Calculated formation energy, mean nearest-neighbour distance and density of states near the Fermi level for crystals of space group Fm-3m

Here we compare formation energy, mean nearest-neighbour distance and density of states near the Fermi level for 7 crystals of space group Fm-3m. The values come from calculations with TPSS, run in VASP.

```
crystal	formation energy (eV/atom)	mean nearest-neighbour distance (Å)	DOS within 0.2 eV of the Fermi level (states/eV per atom)
Au3Si	0.16	2.813	0.18
Au3Pb	0.04	2.967	0.25
Au3Sn	-0.06	2.919	0.21
InAu3	-0.10	2.883	0.28
CdAu3	-0.10	2.865	0.28
Ba2AlOsSe6	-0.85	2.716	1.03
Ba2AlOsS6	-1.01	2.576	0.79
```

Of all the crystals here, Ba2AlOsSe6 has the highest density of states near the Fermi level. Its value is 1.03 states/eV per atom. The lowest density of states near the Fermi level is that of Au3Si, 0.18 states/eV per atom. There is a tendency here. Crystals with a higher density of states near the Fermi level mostly show a lower formation energy. Not every crystal fits. Au3Pb has a higher density of states near the Fermi level than Au3Sn (0.25 states/eV per atom against 0.21 states/eV per atom), but a higher formation energy (0.04 eV/atom against −0.06 eV/atom).